Calculated bulk modulus, elastic constant C13 and Young's modulus of 15 crystals that contain oxygen are given below. Method: r2SCAN. Program: the unnamed code. Mean atomic mass is fixed by the formula and is not a calculated quantity.

```
crystal     structure  bulk modulus (GPa)  C13 (GPa)  Young's modulus (GPa)  mean atomic mass (u)
Lu2O3           P-4m2              127.55      57.96                 130.48                 79.59
InCuO2           R-3m              140.47     109.66                 108.77                 52.59
KNaTa2O6       P4/mmm              210.74      79.73                 313.55                 52.00
GaIn3O6           R-3              145.65      79.11                 182.11                 51.02
Sr2AgSbO6        I4/m              125.97      81.30                  69.05                 50.09
LuNbGe2O8       I-4m2              206.17     137.20                 232.97                 45.09
Na2TaNbO6          R3              131.00      78.37                 172.29                 41.58
Sr3Ti2RuO9      P-3m1              191.34     123.03                 272.77                 40.24
ScGa2InO6       P-3m1              200.62     144.53                 228.96                 39.52
Li2TaNbO6          R3              125.27      76.38                 196.63                 38.37
SnSiO4        P-42_1m              244.91     169.03                 355.70                 35.13
GeO2            I-42d               28.09      23.99                  46.40                 34.88
NaLiNb2O6          R3               87.21      25.94                 107.66                 31.17
Li8GeO6        P6_3cm               81.52      46.46                 138.34                 14.94
CO2          P4_12_12              144.80      70.04                 332.82                 14.67
```

The table shows a tendency toward a higher bulk modulus in crystals with a higher elastic constant C13. Compare Sr2AgSbO6 and CO2: elastic constant C13 81.30 GPa against 70.04 GPa, bulk modulus 125.97 GPa against 144.80 GPa. Here the higher elastic constant C13 comes with a bulk modulus that is lower. The bulk modulus of SnSiO4, 244.91 GPa, is the highest in the table. That of GeO2, 28.09 GPa, is the lowest. Of the crystals listed, 3 contain lithium. Their mean bulk modulus is 98.00 GPa, against 158.11 GPa for the others.